This table holds change in volume per atom and maximum gap near the Fermi level for 6 magnesium-doped crystals that contain selenium, each obtained from HSE06 calculations run in the unnamed code.

| crystal | crystal structure | defect | change in volume (%) | max. gap near the Fermi level (eV) |
|---|---|---|---|---|
| InCuSe2 | I-42d | Mg-doped, cell of 32 atoms | −0.8 | 0.952 |
| CdSe | zinc blende | Mg-doped, cell of 32 atoms | −0.6 | 1.593 |
| PbSe | rock salt | Mg-doped, cell of 32 atoms | −1.7 | 0.761 |
| Cu2ZnSnSe4 | I-4 | Mg-doped, cell of 40 atoms | −0.8 | 0.895 |
| CdAg2GeTe2Se2 | C2 | Mg-doped, cell of 32 atoms | 0.8 | 0.574 |
| Zn3Cd2Se4S | R3m | Mg-doped, cell of 40 atoms | −0.6 | 1.874 |

Of all entries, Mg-doped CdAg2GeTe2Se2 reaches the largest change in volume per atom (0.8 %), while Mg-doped PbSe has the smallest (−1.7 %). The change in volume per atom and the maximum gap near the Fermi level do not follow each other in any clear way here. The 3 crystals that contain cadmium have a mean change in volume per atom of −0.1 %, the others one of −1.1 %.